This table gathers calculated values of the ionisation energy and electron affinity for 6 films that contain bismuth. All of them come from revTPSS calculations run in VASP 6.6.1. These calculations start from structures relaxed in a preceding step with PBE.

| crystal | crystal structure | film | ionisation energy (eV) | electron affinity (eV) |
|---|---|---|---|---|
| AlBiO3(100) | C2/m | 11.8 Å | 5.91 | 3.4 |
| CaMg2Bi2(11-20) | – | 10 Å, Bi at the surface | 4.13 | 3.4 |
| CaMg2BiAs(11-20) | – | 10 Å, As at the surface | 3.88 | 3.1 |
| NaBiS2(11-20) | R-3m | 8.1 Å | 4.87 | 2.8 |
| CaMg2BiN(11-20) | – | 10 Å, N at the surface | 2.55 | 2.5 |
| BaLiBi(10-10) | P-62m | 14.5 Å | 2.56 | 2.0 |

For most pairs of crystals in the table, the one whose ionisation energy is higher also has the larger electron affinity. A counterexample appears with NaBiS2(11-20) and CaMg2Bi2(11-20): with 4.87 eV against 4.13 eV, NaBiS2(11-20) has the higher ionisation energy, and still its electron affinity is smaller, at 2.8 eV compared with 3.4 eV.